Lattice parameter a and density of crystals of space group P312 that contain nitrogen

What follows is a table of 6 crystals of space group P312 that contain nitrogen. The lattice parameter a and density given for each were calculated in UPET 0.3.1 with PET-OMat-S.

```
crystal   a (Å)  density (g/cm³)
ZrMoN2     5.16              8.0
Zr4Al2CN   5.70              5.4
HfMoN2     5.13             11.4
VMoN2      4.86              7.7
Ta4CN      5.36             15.2
TiMoN2     4.96              7.2
```

Of all the crystals in the table, Ta4CN has the highest density, 15.2 g/cm³, and Zr4Al2CN the lowest, 5.4 g/cm³. For the crystals at hand, the density does not follow the lattice parameter a in any recognisable way.